Calculations with r2SCAN, performed in the unnamed plane-wave code, yield the minimum direct gap and electron affinity of the 10 films with (11-20) faces listed below. The structures used here are those obtained earlier by relaxation with PBEsol.

| crystal | crystal structure | film | minimum direct gap (eV) | electron affinity (eV) |
|---|---|---|---|---|
| ScZnAlO4(11-20) | R3m | 6.4 Å | 3.820 | 2.611 |
| Cd2H2BrClO2(11-20) | P3m1 | 5.5 Å | 3.238 | 3.954 |
| MgZn2CdS4(11-20) | P3m1 | 7.8 Å | 2.979 | 3.421 |
| ScInO3(11-20) | R3c | 5.4 Å | 2.661 | 3.505 |
| Ga4InAs5(11-20) | R3m | 8.1 Å | 1.546 | 3.908 |
| Sn(11-20) | R-3 | 7.0 Å, H-capped | 1.025 | 3.878 |
| Al2InAsP2(11-20) | P3m1 | 6.0 Å | 0.883 | 4.894 |
| In5As3N2(11-20) | R3m | 7.9 Å | 0.620 | 4.520 |
| CdSnSb2(11-20) | R3m | 9.3 Å | 0.439 | 4.517 |
| In2AgAuO4(11-20) | P-6m2 | 4.9 Å | 0.283 | 4.399 |

The minimum direct gap ranges from 0.283 eV for In2AgAuO4(11-20) to 3.820 eV for ScZnAlO4(11-20). A larger minimum direct gap goes, as a rule, with a smaller electron affinity. The tendency does not hold for Al2InAsP2(11-20) and In2AgAuO4(11-20). With a minimum direct gap of 0.883 eV, Al2InAsP2(11-20) exceeds In2AgAuO4(11-20) (0.283 eV), but the electron affinity of Al2InAsP2(11-20), 4.894 eV, is larger than that of In2AgAuO4(11-20), 4.399 eV. Another case of this kind concerns Cd2H2BrClO2(11-20) and ScInO3(11-20). Although the minimum direct gap of Cd2H2BrClO2(11-20) (3.238 eV) is larger than that of ScInO3(11-20) (2.661 eV), the electron affinity of Cd2H2BrClO2(11-20), 3.954 eV, is larger than the 3.505 eV found for ScInO3(11-20). Averaged over the 4 crystals that contain oxygen, the minimum direct gap is 2.501 eV, compared with 1.249 eV for the others.